The table lists the effective electron mass, density and minimum direct gap of 6 crystals of space group Ibam, calculated with r2SCAN+rVV10 in VASP.

```
crystal  electron mass (mₑ)  density (g/cm³)  minimum direct gap (eV)
SiS2                    0.9             2.11                    3.446
SiSe2                   0.7             3.69                    2.217
BeCl2                   0.6             2.05                    7.208
SnSe2                   0.5             4.70                    1.783
GeSe2                   0.5             4.39                    1.263
CdCl2                   0.4             3.81                    3.588
```

There is a general trend in the table. When the density is higher, the minimum direct gap is in most cases smaller. The trend does not hold for SnSe2 and GeSe2. Although SnSe2 has the higher density, 4.70 g/cm³ compared with 4.39 g/cm³, its minimum direct gap of 1.783 eV is larger than that of GeSe2, 1.263 eV. The density grows steadily down the group, as the series SiSe2 3.69 g/cm³, GeSe2 4.39 g/cm³, SnSe2 4.70 g/cm³ shows. The 3 crystals that contain selenium have a mean density of 4.26 g/cm³. For the others, the mean is 2.66 g/cm³.